In this round I calculated density of states near the Fermi level, mean nearest-neighbour distance and Fermi velocity for 10 crystals of two elements using the unnamed plane-wave code with r2SCAN+rVV10, and I list the values here.

| crystal | DOS within 0.2 eV of the Fermi level (states/eV per atom) | mean nearest-neighbour distance (Å) | mean Fermi velocity (×10⁵ m/s) |
|---|---|---|---|
| TiRu (P4/nmm) | 0.73 | 2.5173 | 3.6 |
| TiCo (P4/nmm) | 0.63 | 2.5362 | 2.9 |
| NbSe2 (CdI2 type) | 0.60 | 2.6019 | 4.6 |
| Ni3Si (Cu3Au type) | 0.54 | 2.4434 | 1.6 |
| TaSe2 (CdI2 type) | 0.51 | 2.5926 | 5.3 |
| AlNi (CsCl type) | 0.41 | 2.4740 | 7.1 |
| TiN (rock salt) | 0.40 | 2.1124 | 7.3 |
| NiSi2 (fluorite) | 0.27 | 2.3272 | 6.6 |
| NiSi (Pmmn) | 0.26 | 2.3276 | 6.1 |
| AlRh (CsCl type) | 0.23 | 2.5729 | 5.7 |

- I find the highest Fermi velocity for TiN, at 7.3 ×10⁵ m/s, and the lowest Fermi velocity for Ni3Si, at 1.6 ×10⁵ m/s.
- Broadly, a crystal with a higher Fermi velocity has a lower density of states near the Fermi level in these results.
- The trend does not hold for AlNi and AlRh. Although the Fermi velocity of AlNi is higher (7.1 ×10⁵ m/s compared with 5.7 ×10⁵ m/s), its density of states near the Fermi level of 0.41 states/eV per atom is higher than the 0.23 states/eV per atom of AlRh.